**Computed maximum atomic spin moment and density of states near the Fermi level of crystals that contain rhodium**

Here is a table of 7 crystals that contain rhodium with their maximum atomic spin moment and density of states near the Fermi level, all calculated with revTPSS in VASP 6.6.1. For the structures themselves, a relaxation with PBEsol was done first, and these calculations start from it.

```
crystal             max. spin moment of an atom (μB)  DOS within 0.2 eV of the Fermi level (states/eV per atom)
MnNiRhGe (F-43m)                               3.498                                                      0.772
CeIn3Cd2Rh (P-4m2)                             0.751                                                      0.911
CeIn3Hg2Rh (P-4m2)                             0.737                                                      0.943
Co2NiRh (P3m1)                                 1.773                                                      0.986
Co2RhRu (P3m1)                                 1.726                                                      1.028
Co2RhIr (R-3m)                                 1.709                                                      1.368
NiAgRh6 (P-6m2)                                0.979                                                      1.459
```

I could not see any consistent connection between the densities of states near the Fermi level and the maximum atomic spin moments in this set.

These calculations do not show which of the crystals can be made in practice, and some are known only on paper.